The table reports formation energy and band gap for 7 crystals of space group Cm. These values were not measured but calculated, with PBEsol in Quantum ESPRESSO 7.5. It is generally found that PBEsol gives band gaps smaller than those measured.

| crystal | formation energy (eV/atom) | band gap (eV) |
|---|---|---|
| Si8GeSn2Pb | 0.19 | 0.000 |
| Si5GeC4 | 0.00 | 0.000 |
| Ni2PdPt2 | −0.03 | 0.000 |
| Zn2Cd4Te3Se3 | −0.46 | 0.198 |
| Al2Ga4SbP5 | −0.37 | 0.582 |
| InB5N6 | −0.82 | 0.599 |
| Tl3AsSeS2 | −0.28 | 0.735 |

In most cases, the formation energy is lower where the band gap is larger. An exception to this tendency is provided by Tl3AsSeS2 and Zn2Cd4Te3Se3: Tl3AsSeS2 has the larger band gap of the two (0.735 eV against 0.198 eV), yet its formation energy (−0.28 eV/atom) is higher than that of Zn2Cd4Te3Se3 (−0.46 eV/atom).